Calculated values (PBEsol, FLEUR MaX-R8.1) of the band gaps for 12 crystals of 5 elements follow. Before these calculations, each structure was relaxed with r2SCAN. The mean atomic mass is not a calculated result. It follows from the formula. Band gaps from PBEsol are usually smaller than measured ones.

```
crystal         structure  mean atomic mass (u)  band gap (eV)
In2CdSnAs2P2         Fmm2                    84           0.00
CdCuAgGeTe4           I-4                   108           0.00
Ag2HgSnSe2S2           Cm                    95           0.00
LaInAg2Se2O2         P4mm                    82           0.00
Al2In2SbAsP2           Pm                    68           0.34
NaLi2Lu3Rh3Sb3       Imm2                   103           0.35
Y2Sc2AlInN6            Cm                    41           0.77
CdCuAgSiS4            I-4                    55           0.83
MgCu2SiSe2S2         Fmm2                    50           1.16
YScAlInN4              Cm                    41           1.36
V4AlGaBi2O16           P1                    41           1.92
Li2MgSnSe2S2           Pc                    47           2.11
```

The 4 crystals that contain silver have a mean band gap of 0.21 eV, the others one of 1.00 eV. Where the mean atomic mass is higher, the band gap is mostly smaller. NaLi2Lu3Rh3Sb3 goes against this: its mean atomic mass is higher than that of LaInAg2Se2O2 (103 u against 82 u), yet its band gap is larger (0.35 eV against 0.00 eV).